## Results: density and mean nearest-neighbour distance of crystals of space group P3m1 that contain sulfur

Listed below are 11 crystals of space group P3m1 that contain sulfur and their density and mean nearest-neighbour distance, each computed in VASP with r2SCAN+rVV10.

| crystal | density (g/cm³) | mean nearest-neighbour distance (Å) |
|---|---|---|
| Pt3Te2Se2S2 | 9.080 | 2.5290 |
| TaReSe2S2 | 8.141 | 2.4690 |
| Hf3SeS5 | 6.288 | 2.5516 |
| WMoSeS3 | 6.722 | 2.4294 |
| Ge2BiSbS5 | 5.173 | 2.6938 |
| CdHgSeS | 6.481 | 2.5730 |
| PtSnSe2S2 | 6.628 | 2.5346 |
| HfSnSe2S2 | 5.941 | 2.6028 |
| W4Se5S3 | 8.595 | 2.4832 |
| NbSnSeS3 | 4.927 | 2.5679 |
| NbReSe2S2 | 6.945 | 2.4710 |

An inverse relation between mean nearest-neighbour distance and density is observed: a larger mean nearest-neighbour distance mostly goes with a lower density. This does not hold for Pt3Te2Se2S2 compared with WMoSeS3. With a larger mean nearest-neighbour distance, 2.5290 Å versus 2.4294 Å, Pt3Te2Se2S2 nonetheless has a higher density, 9.080 g/cm³ versus 6.722 g/cm³. HfSnSe2S2 and NbSnSeS3 likewise depart from the tendency. The mean nearest-neighbour distance of HfSnSe2S2 is larger (2.6028 Å versus 2.5679 Å), but its density of 5.941 g/cm³ is higher than the 4.927 g/cm³ obtained for NbSnSeS3. A comparison of Pt3Te2Se2S2 and PtSnSe2S2 shows that a similar mean nearest-neighbour distance (2.5290 Å, 2.5346 Å) does not imply a similar density (9.080 g/cm³, 6.628 g/cm³).